### Elastic constant C12 and minimum optical phonon frequency of crystals of three elements

Listed are 20 crystals of three elements with their elastic constant C12 and minimum optical phonon frequency, as calculated with MACE-MPA-0 in MACE 0.3.16. Mean atomic masses derive from the formulas, not from the calculations.

```json
[
  {"crystal": "TiNbC", "structure": "R3m", "C12 (GPa)": 141, "min. optical phonon at Γ (cm⁻¹)": 182, "mean atomic mass (u)": 50.9},
  {"crystal": "CaMn2Ga2", "structure": "I4/mmm", "C12 (GPa)": 50, "min. optical phonon at Γ (cm⁻¹)": 112, "mean atomic mass (u)": 57.9},
  {"crystal": "WMo3N4", "structure": "P-6m2", "C12 (GPa)": 308, "min. optical phonon at Γ (cm⁻¹)": 103, "mean atomic mass (u)": 66.0},
  {"crystal": "TaAgRu2", "structure": "Heusler", "C12 (GPa)": 192, "min. optical phonon at Γ (cm⁻¹)": 101, "mean atomic mass (u)": 122.7},
  {"crystal": "Mn2CoNi2", "structure": "I4mm", "C12 (GPa)": 79, "min. optical phonon at Γ (cm⁻¹)": 99, "mean atomic mass (u)": 57.2},
  {"crystal": "Ir4Si3Ge", "structure": "R3", "C12 (GPa)": 206, "min. optical phonon at Γ (cm⁻¹)": 95, "mean atomic mass (u)": 115.7},
  {"crystal": "Si5SnC6", "structure": "P3m1", "C12 (GPa)": 116, "min. optical phonon at Γ (cm⁻¹)": 84, "mean atomic mass (u)": 27.6},
  {"crystal": "NiPd3Si4", "structure": "R3", "C12 (GPa)": 120, "min. optical phonon at Γ (cm⁻¹)": 82, "mean atomic mass (u)": 61.3},
  {"crystal": "Li2LaCd", "structure": "Heusler", "C12 (GPa)": 17, "min. optical phonon at Γ (cm⁻¹)": 71, "mean atomic mass (u)": 66.3},
  {"crystal": "Pd4Si3Ge", "structure": "R3", "C12 (GPa)": 99, "min. optical phonon at Γ (cm⁻¹)": 69, "mean atomic mass (u)": 72.8},
  {"crystal": "Ti6AgIr", "structure": "Pm-3", "C12 (GPa)": 122, "min. optical phonon at Γ (cm⁻¹)": 65, "mean atomic mass (u)": 73.4},
  {"crystal": "NiWSi2", "structure": "P4/mmm", "C12 (GPa)": 226, "min. optical phonon at Γ (cm⁻¹)": 59, "mean atomic mass (u)": 74.7},
  {"crystal": "GdAuSb2", "structure": "P4/nmm", "C12 (GPa)": 52, "min. optical phonon at Γ (cm⁻¹)": 47, "mean atomic mass (u)": 149.4},
  {"crystal": "Co3Pt2Si10", "structure": "C2/m", "C12 (GPa)": 127, "min. optical phonon at Γ (cm⁻¹)": 40, "mean atomic mass (u)": 56.5},
  {"crystal": "Fe4CoNi3", "structure": "R3m", "C12 (GPa)": 114, "min. optical phonon at Γ (cm⁻¹)": 39, "mean atomic mass (u)": 57.3},
  {"crystal": "Pt4SiGe3", "structure": "R3", "C12 (GPa)": 138, "min. optical phonon at Γ (cm⁻¹)": 37, "mean atomic mass (u)": 128.3},
  {"crystal": "Ti3NiSi8", "structure": "Pm-3m", "C12 (GPa)": 86, "min. optical phonon at Γ (cm⁻¹)": -121, "mean atomic mass (u)": 35.6},
  {"crystal": "W2MoO9", "structure": "P-3m1", "C12 (GPa)": 100, "min. optical phonon at Γ (cm⁻¹)": -146, "mean atomic mass (u)": 50.6},
  {"crystal": "Zr3Si3N8", "structure": "P-6", "C12 (GPa)": 101, "min. optical phonon at Γ (cm⁻¹)": -212, "mean atomic mass (u)": 33.6},
  {"crystal": "RuMoN2", "structure": "P4/mmm", "C12 (GPa)": 306, "min. optical phonon at Γ (cm⁻¹)": -384, "mean atomic mass (u)": 56.3}
]
```

Across the table, mean atomic mass does not follow elastic constant C12 in any evident way. WMo3N4 has the highest elastic constant C12 in the table, at 308 GPa, and Li2LaCd the lowest, at 17 GPa. Averaged over the 3 crystals that contain nitrogen, the elastic constant C12 is 238 GPa, compared with 117 GPa for the rest. Any negative entry in the phonon frequency table stands for an imaginary frequency and marks the structure as not stable in this form.